**Debye temperature, elastic constant C11 and density for crystals of two elements**

Here are Debye temperature, elastic constant C11 and density for 11 crystals of two elements. The calculations used PET-OMat-S and were carried out in UPET.

```
crystal    structure  elastic Debye temperature (K)  C11 (GPa)  density (g/cm³)
TiN        rock salt                         834.54      531.1             5.34
Al2Fe         I4/mmm                         635.79      228.4             4.77
ScCo       CsCl type                         413.52      184.8             5.67
TaAl12          Im-3                         395.35      136.4             3.72
AlAs        wurtzite                         386.57      126.2             3.59
LaAl2    cubic Laves                         368.16      139.2             4.73
YZn        CsCl type                         281.66       88.4             5.59
FeSe       NiAs type                         224.61      132.6             6.66
La3Al     Cu3Au type                         184.90       50.6             5.97
GePb     zinc blende                         182.55       54.8             6.93
ThOs2    cubic Laves                         131.44      216.9            17.60
```

A higher Debye temperature tends to go with a lower density. TiN and AlAs run against this tendency. The Debye temperature of TiN is higher, at 834.54 K against 386.57 K. Yet its density is higher, at 5.34 g/cm³ against 3.59 g/cm³.

The mean density is 4.56 g/cm³ for the 5 crystals that contain aluminium. For the remaining crystals it is 7.96 g/cm³. The density ranges from 3.59 g/cm³ for AlAs to 17.60 g/cm³ for ThOs2.